Crystals of three elements: Fermi velocity, mean nearest-neighbour distance and density

Using VASP with r2SCAN, we calculated the Fermi velocity, mean nearest-neighbour distance and density for 8 crystals of three elements. The table shows what came out.

```
crystal     structure  mean Fermi velocity (×10⁵ m/s)  mean nearest-neighbour distance (Å)  density (g/cm³)
WGeC2             R3m                             4.2                                1.994              9.3
TaAgW2           Cmm2                             5.1                                2.735             16.3
Nb2GeC           R-3m                             5.1                                2.341              7.7
TiSiC2           Pmm2                             5.1                                1.786              3.7
Ni2AgSi       Heusler                             6.5                                2.518              8.6
MnPtSb   half-Heusler                             8.2                                2.689             10.3
MnAu2Sn       Heusler                             9.9                                2.895             12.6
InCd2Ag         F-43m                            13.5                                3.036              8.6
```

The mean nearest-neighbour distance spans from 1.786 Å for TiSiC2 to 3.036 Å for InCd2Ag. The mean nearest-neighbour distance and the Fermi velocity mostly rise together here. TaAgW2 and Ni2AgSi go against this. Although TaAgW2 has the larger mean nearest-neighbour distance of the two, 2.735 Å against 2.518 Å, its Fermi velocity is lower, 5.1 ×10⁵ m/s against 6.5 ×10⁵ m/s.